### Density and shear modulus for a set of crystals that contain aluminium

We calculate the density and shear modulus of 19 crystals that contain aluminium. We use PET-OMAD-S and run the calculations in UPET 0.3.1. The table below shows the results. The formula fixes the mean atomic mass. The calculations do not produce it.

```
crystal        structure  density (g/cm³)  mean atomic mass (u)  shear modulus (GPa)
AlGaIn2Sb4          Pmm2            5.340                101.67                   23
AlIn3As4            P3m1            5.186                 83.89                   26
Al3Ga2BSb6          P3m1            4.935                 80.15                   29
AlGa2In3As6           Cm            5.225                 80.03                   29
AlIn2As2P           P3m1            4.755                 72.91                   29
Al2GaSbAs2            Cm            4.420                 65.88                   34
Al2B2Sb3As           R3m            4.887                 64.47                   29
BaLaAl4           P6/mmm            4.056                 64.03                   25
AlGaSbN             Pmm2            5.293                 58.12                   33
AlB2SbAs2           P3m1            4.897                 53.37                   54
Al2Ga2Se3S3           Cm            4.300                 52.65                   30
AlInS3               R-3            4.067                 47.60                   36
Al3Cu             P4/mmm            4.111                 36.12                   39
YScAlN3               Cc            4.156                 33.81                   52
ScAl2        cubic Laves            3.083                 32.97                   60
Sc6AlInN8             P2            4.941                 32.72                  138
Sc3AlGaN5           Cmcm            4.832                 30.16                  156
Sc3AlN4            P-6m2            3.651                 27.23                   79
Al3P2N              P3m1            2.581                 26.15                   44
```

The shear modulus ranges from 23 GPa for AlGaIn2Sb4 to 156 GPa for Sc3AlGaN5. As a rule, a higher mean atomic mass comes with a lower shear modulus. The rule is a tendency, not a law. An exception is Al3Ga2BSb6 against BaLaAl4. Its mean atomic mass is higher (80.15 u against 64.03 u), yet its shear modulus is higher (29 GPa against 25 GPa). ScAl2 and Sc6AlInN8 match closely in mean atomic mass, at 32.97 u and 32.72 u. In shear modulus they differ clearly, with 60 GPa and 138 GPa. The mean shear modulus is 97 GPa for the 5 crystals that contain scandium and 33 GPa for all others.